Table 1 lists the band gap and effective electron mass of 6 crystals that contain lanthanum, calculated at the PW91 level with VASP 6.6.1. The crystal structures used here had previously been relaxed with r2SCAN. From the formula alone, the mean atomic mass is fixed, so it is not a computed result.

| crystal | structure | band gap (eV) | mean atomic mass (u) | electron mass (mₑ) |
|---|---|---|---|---|
| LaScBr4Cl2 | Pm | 2.389 | 71.8 | 1.9 |
| La2Zr2O7 | Fd-3m | 4.016 | 52.0 | 1.1 |
| La3YZr4O14 | R-3m | 3.725 | 49.8 | 0.9 |
| LaYZr2O7 | Imma | 3.431 | 47.5 | 0.8 |
| LaScO3 | C2/m | 3.018 | 46.4 | 1.1 |
| LaY3Zr4O14 | R-3m | 3.166 | 45.2 | 0.8 |

The 3 crystals that contain yttrium have a mean effective electron mass of 0.8 mₑ, compared with 1.4 mₑ for the rest. Across the table, mean atomic mass and effective electron mass broadly rise together. One departure from this trend involves La3YZr4O14 and LaScO3: although the mean atomic mass of La3YZr4O14 is higher (49.8 u versus 46.4 u), its effective electron mass, 0.9 mₑ, is smaller than that of LaScO3, 1.1 mₑ.

Some of these crystals exist only on paper, and calculations of this kind cannot tell whether all of them can be made.